### A table of maximum shift of a host atom and defect formation energy for antimony interstitials

Here we look at 6 antimony interstitials. Their maximum shift of a host atom and defect formation energy, as listed below, are results of calculations with r2SCAN, performed in the unnamed plane-wave code.

| crystal | crystal structure | defect | max. shift of a host atom (Å) | defect formation energy (eV) |
|---|---|---|---|---|
| In2SbP | R3m | Sb interstitial, cell of 29 atoms | 1.92 | 2.71 |
| PtSb2 | Pa-3 | Sb interstitial, cell of 49 atoms | 1.95 | 4.58 |
| ZrHf2Ni4Sb4 | I-42m | Sb interstitial, cell of 34 atoms | 0.21 | 2.28 |
| NiSb2 | Pnnm | Sb interstitial, cell of 25 atoms | 2.30 | 3.02 |
| Ga3Sb2As | Imm2 | Sb interstitial, cell of 31 atoms | 1.30 | 3.43 |
| Zr3Ni3Sb4 | I-43d | Sb interstitial, cell of 41 atoms | 1.25 | 4.76 |

Of the crystals in the table, the Sb interstitial in NiSb2 has the largest maximum shift of a host atom, 2.30 Å, and the Sb interstitial in ZrHf2Ni4Sb4 has the smallest, 0.21 Å. If we compare defect formation energy and maximum shift of a host atom, no consistent pattern emerges in this set.

The defects considered here are neutral, and their energies refer to atoms exchanged with the pure elements.